We look at 14 crystals of space group Cm that contain sulfur. Their formation energy and volume per atom were calculated with PBE. The code was VASP. Mean atomic mass comes from the formula alone. No calculation is needed. With PBE, volumes tend to come out slightly too large. Densities are then slightly too low.

```
crystal        formation energy (eV/atom)  mean atomic mass (u)  volume per atom (Å³)
Cd6Te4SeS                           -0.49                   108                 33.31
Mg2Cd3Te4S                          -0.67                    93                 32.97
Ge2Sb2Se2S3                         -0.21                    71                 25.77
Zn4CdTe2Se2S                        -0.59                    82                 26.31
Li2P2Te3S3                          -0.34                    55                 29.36
ZrHf2SiS8                           -1.14                    61                 23.68
Pr2Mn3Sb4S12                        -1.05                    63                 22.43
Sc2Ge2Te3S2                         -0.78                    76                 26.51
Ba3PbS2O10                          -2.15                    53                 18.05
Ge2As2Te3S2                         -0.03                    82                 27.91
Zn3TeSeS                            -0.63                    72                 24.21
Mg2Zn3Te4S                          -0.69                    79                 29.11
Zn6Se5S                             -0.72                    68                 23.01
MgZn4Cd3Se3S5                       -0.76                    64                 23.93
```

Crystals with a larger volume per atom mostly have a higher formation energy as well. The tendency does not hold for Mg2Cd3Te4S and Ge2Sb2Se2S3. The volume per atom is 32.97 Å³ for Mg2Cd3Te4S and 25.77 Å³ for Ge2Sb2Se2S3. The formation energy is -0.67 eV/atom for Mg2Cd3Te4S and -0.21 eV/atom for Ge2Sb2Se2S3, so lower for Mg2Cd3Te4S.

Cd6Te4SeS and Ge2As2Te3S2 are another exception. The volume per atom of Cd6Te4SeS is larger, 33.31 Å³ against 27.91 Å³. Yet its formation energy is lower: -0.49 eV/atom against -0.03 eV/atom. Consider the 3 crystals that contain germanium. On average their formation energy is -0.34 eV/atom. The remaining crystals average -0.84 eV/atom. The highest formation energy in the table belongs to Ge2As2Te3S2. The lowest belongs to Ba3PbS2O10.